Fermi velocity and density of states near the Fermi level of crystals of two elements: calculated values

For 7 crystals of two elements, the Fermi velocity and density of states near the Fermi level given here were obtained from calculations with PBEsol, performed in GPAW. Prior to these calculations, the structures were relaxed with PBE. The mean atomic mass follows from the formula of each compound and is included for reference, not as a calculated result.

| crystal | structure | mean Fermi velocity (×10⁵ m/s) | DOS within 0.2 eV of the Fermi level (states/eV per atom) | mean atomic mass (u) |
|---|---|---|---|---|
| TaC | WC type | 3.63 | 0.84 | 96.5 |
| VW | CsCl type | 5.77 | 0.79 | 117.4 |
| PbBi | P4/mmm | 11.20 | 0.52 | 208.1 |
| ZrH | P4_2/mmc | 3.52 | 0.54 | 46.1 |
| TaMo2 | I4/mmm | 7.87 | 0.43 | 124.3 |
| TiRu | CsCl type | 7.07 | 0.25 | 74.5 |
| ScBi | rock salt | 6.05 | 0.20 | 127.0 |

Among the crystals in the table, PbBi has the highest Fermi velocity, at 11.20 ×10⁵ m/s, and ZrH has the lowest Fermi velocity, at 3.52 ×10⁵ m/s. Crystals with a higher mean atomic mass generally have a higher Fermi velocity as well, although the relation is not strict. One deviation concerns VW and TiRu. The mean atomic mass is higher for VW, at 117.4 u against 74.5 u, but the Fermi velocity of VW, 5.77 ×10⁵ m/s, is lower than that of TiRu, 7.07 ×10⁵ m/s.